Calculations with PBE in Quantum ESPRESSO gave the density of states near the Fermi level and surface energy of 13 films with (11-20) faces, which are collected in the table.

| crystal | crystal structure | film | DOS within 0.2 eV of the Fermi level (states/eV per atom) | surface energy (J/m²) |
|---|---|---|---|---|
| MoC(11-20) | WC type | 8.8 Å | 0.5 | 3.3 |
| CoRh(11-20) | R-3m | 4.0 Å | 1.6 | 2.2 |
| WSiC2(11-20) | P6_3mc | 4.7 Å | 0.3 | 2.0 |
| FePd(11-20) | WC type | 4.1 Å | 1.1 | 1.6 |
| CoNiSi4(11-20) | R-3m | 5.7 Å | 0.6 | 1.6 |
| TiAl(11-20) | WC type | 5.8 Å | 0.7 | 1.5 |
| MgHf(11-20) | WC type | 9.1 Å | 0.8 | 1.3 |
| Al3Ni(11-20) | R-3m | 7.2 Å | 0.5 | 1.2 |
| LaY(11-20) | P3m1 | 7.4 Å | 1.9 | 0.9 |
| Si2GeC(11-20) | R3m | 5.2 Å | 0.3 | 0.6 |
| ZnCd(11-20) | WC type | 5.8 Å | 0.5 | 0.4 |
| GeSn(11-20) | NiAs type | 4.1 Å | 0.6 | 0.4 |
| ZnCuSeS(11-20) | P3m1 | 3.8 Å | 0.4 | 0.3 |

A mean density of states near the Fermi level of 0.4 states/eV per atom is found for the 3 crystals that contain carbon, and one of 0.9 states/eV per atom for the others. In this table the surface energy and the density of states near the Fermi level show no clear relation.